The table lists the change in volume per atom and distance to the site's neighbours of 18 point defects in crystals that contain phosphorus, calculated with MACE-MPA-0 in MACE 0.3.16.

```
crystal       crystal structure                                                              defect  change in volume (%)  mean distance to neighbours (Å)
Ga2In2BiP3                   Cm                                                            12.5% Sn                -0.325                             2.73
Li3P                   P6_3/mmc  As-doped, +2% biaxial strain in the (0001) plane, cell of 72 atoms                 0.211                             2.70
Al2InAsP2                    Cm                                                            12.5% Se                 0.656                             2.65
MoP2                     Cmc2_1                                                            12.5% Ag                 2.438                             2.60
Al2InP3                  Cmc2_1                                          Sn-doped, cell of 36 atoms                -0.158                             2.58
Ca2P                       R-3m                     8.33% O, −1% biaxial strain in the (0001) plane                -1.746                             2.55
Al3AsP2                    C222                                                              25% Se                 1.360                             2.53
Al5GaSbAs3P2                 Cm                                                              20% Zn                 0.324                             2.52
SrZn2P2                   P-3m1                                          Cu-doped, cell of 30 atoms                -0.268                             2.48
AlGa3In2P6                   Cm                                                            16.7% Si                 1.600                             2.47
Ga3InP4                     R3m                                                               25% S                 3.426                             2.46
MnNiP                     P-62m                                                            16.7% Se                 4.009                             2.43
Al2Ga4P3N3                 P3m1                                           S-doped, cell of 36 atoms                 0.196                             2.37
CdSiP2                    I-42d                                           W-doped, cell of 32 atoms                -2.079                             2.37
Mn2P                      P-62m                                                             11.1% B                -1.935                             2.29
Al2PN                      P3m1                                                            5.56% Cd                 0.740                             2.19
AlP                    wurtzite                                           C-doped, cell of 36 atoms                -2.555                             2.00
Li3PO4                   Pmn2_1                                          As-doped, cell of 32 atoms                 2.046                             1.72
```

The distance to the site's neighbours is largest for Ga2In2BiP3 with 12.5% Sn, at 2.73 Å, and smallest for As-doped Li3PO4, at 1.72 Å. Among the crystals listed, the distance to the site's neighbours gives no clear indication of the change in volume per atom.